## Calculated maximum atomic spin moment and maximum gap near the Fermi level of point defects in crystals that contain aluminium

Calculations with PBEsol, run in Quantum ESPRESSO, provide the maximum atomic spin moment and maximum gap near the Fermi level of the 10 point defects in crystals that contain aluminium below. A separate method, PBE, supplies the relaxed crystal structures used here.

```
crystal     crystal structure                                      defect  max. spin moment of an atom (μB)  max. gap near the Fermi level (eV)
Sc4AlN5                  C2/m  Sc vacancy (site 1 of 2), cell of 29 atoms                             0.129                                0.61
AlGaS3                   C2/m                Ga vacancy, cell of 29 atoms                             0.250                                0.91
LiAlW2O8                   P2           Al interstitial, cell of 25 atoms                             0.096                                1.76
Al3InN4                 P-43m                  Cd-doped, cell of 32 atoms                             0.121                                2.04
AlN                  wurtzite            H interstitial, cell of 37 atoms                             0.417                                2.08
ScAlN2                  P-4m2                Al vacancy, cell of 31 atoms                             0.392                                2.37
Al2O3                    R-3c            H interstitial, cell of 41 atoms                             0.526                                2.58
Be2Al3GaO8                 Pm  Al vacancy (site 1 of 3), cell of 41 atoms                             0.774                                3.09
CsAlO2                  Fd-3m                Al vacancy, cell of 31 atoms                             0.521                                3.68
LaYAl2O6                  R32                Al vacancy, cell of 39 atoms                             0.363                                4.47
```

The maximum gap near the Fermi level and the maximum atomic spin moment mostly rise together: a larger maximum gap near the Fermi level usually comes with a larger maximum atomic spin moment. The Al vacancy in LaYAl2O6 runs against this trend. Its maximum gap near the Fermi level is larger than that of the H interstitial in Al2O3 (4.47 eV against 2.58 eV), yet its maximum atomic spin moment is smaller (0.363 μB against 0.526 μB). Of all entries, the Al vacancy in Be2Al3GaO8 has the largest maximum atomic spin moment (0.774 μB) and the Al interstitial in LiAlW2O8 the smallest maximum atomic spin moment (0.096 μB).